Electron affinity, ionisation energy and minimum direct gap for a set of sheets that contain bismuth

In this table, 6 sheets that contain bismuth appear with their electron affinity, ionisation energy and minimum direct gap. None of the numbers were measured. All were calculated with LDA in GPAW with local orbitals. These calculations start from structures that had already been relaxed with PBE+D3(BJ).

```
crystal,form,electron affinity (eV),ionisation energy (eV),minimum direct gap (eV)
BiAsN2F2,single layer,3.87,6.10,2.23
BiSbTe3,"turned 180°, Te over Te",4.34,4.97,0.81
BiSb3Te5Se,single layer,4.36,5.05,0.98
Bi2Te3,single layer,4.37,5.39,1.25
AgBiP2Se6,2 layers,4.40,5.58,1.24
BiSbTeSe2,"turned 180°, Se over Te",4.79,5.36,0.61
```

The largest minimum direct gap in the table belongs to BiAsN2F2, at 2.23 eV, and the smallest to BiSbTeSe2, at 0.61 eV. Sorting by ionisation energy brings out a trend: the minimum direct gap is mostly larger where the ionisation energy is higher, even if not in every case. Against this tendency, AgBiP2Se6 has a higher ionisation energy than Bi2Te3 (5.58 eV against 5.39 eV) but a smaller minimum direct gap (1.24 eV against 1.25 eV). Of the entries, 3 contain antimony. Their mean minimum direct gap is 0.80 eV, while the remaining crystals average 1.57 eV.